For 6 point defects in crystals that contain chlorine, the table gives the maximum atomic spin moment and gap between filled and empty levels. These values come from calculations with r2SCAN+D3(BJ), carried out in the unnamed plane-wave code. The structures used here were not relaxed with the same method. They had been relaxed earlier with PBE+D3(BJ).

| crystal | crystal structure | defect | max. spin moment of an atom (μB) | gap between filled and empty levels (eV) |
|---|---|---|---|---|
| Zr2TiSnN4Cl4 | Fmm2 | Sb-doped, cell of 36 atoms | 0.109 | 0.113 |
| Nb2Br5Cl3 | Cm | Cl vacancy (site 2 of 3), cell of 29 atoms | 0.148 | 0.000 |
| Ta2Br5Cl3 | Cm | Br vacancy (site 2 of 3), cell of 29 atoms | 0.272 | 0.161 |
| HfNCl | R-3m | C-doped, +1.6% biaxial strain in the (0001) plane, cell of 24 atoms | 0.418 | 0.762 |
| Cd2BrCl3 | P3m1 | O-doped, cell of 24 atoms | 0.855 | 1.224 |
| VBrCl | Cm | Se-doped, cell of 36 atoms | 2.431 | 0.231 |

As a rule, though not a strict one, the crystals with a larger maximum atomic spin moment are also those with a larger gap between filled and empty levels. The tendency does not always hold. For the Cl vacancy in Nb2Br5Cl3 the maximum atomic spin moment is 0.148 μB, for Sb-doped Zr2TiSnN4Cl4 it is 0.109 μB. The gap between filled and empty levels of the Cl vacancy in Nb2Br5Cl3 is 0.000 eV, which is smaller than the 0.113 eV of Sb-doped Zr2TiSnN4Cl4. The largest gap between filled and empty levels in the table belongs to O-doped Cd2BrCl3, at 1.224 eV, and the smallest to the Cl vacancy in Nb2Br5Cl3, at 0.000 eV.